# Computed Fermi velocity and degree of spin polarisation near the Fermi level for crystals of four elements

The table below gives Fermi velocity and degree of spin polarisation near the Fermi level for 6 crystals of four elements. All values were obtained from rSCAN calculations carried out in VASP 6.6.1. Prior to these calculations, the structures were relaxed with PBE.

\begin{tabular}{lrrr}
\hline
crystal & structure & mean Fermi velocity (×10⁵ m/s) & degree of spin polarisation (\%) \\
\hline
TiAlCoAg & P4mm & 3.490 & 40.9 \\
TiAlCoNi & P4mm & 4.165 & 38.0 \\
ZnFeNiSn & P4mm & 3.572 & 42.7 \\
MnZnNiSn & P4mm & 4.638 & 30.3 \\
CrInCN & P4/mmm & 4.740 & 40.1 \\
ZnCoNiSn & P4mm & 5.322 & 8.7 \\
\hline
\end{tabular}

Of all entries, ZnFeNiSn shows the highest degree of spin polarisation near the Fermi level and ZnCoNiSn the lowest, at 42.7 % and 8.7 % respectively. Crystals with a higher degree of spin polarisation near the Fermi level tend to have a lower Fermi velocity, although the trend is not strict. An example that departs from the trend is ZnFeNiSn. Its degree of spin polarisation near the Fermi level of 42.7 % lies above the 40.9 % of TiAlCoAg, yet its Fermi velocity is higher: 3.572 ×10⁵ m/s against 3.490 ×10⁵ m/s. The 3 crystals that contain zinc have a mean degree of spin polarisation near the Fermi level of 27.2 %, the others one of 39.7 %. A similar degree of spin polarisation near the Fermi level does not imply a similar Fermi velocity, as TiAlCoAg and CrInCN show: 40.9 % and 40.1 % in degree of spin polarisation near the Fermi level, but 3.490 ×10⁵ m/s and 4.740 ×10⁵ m/s in Fermi velocity.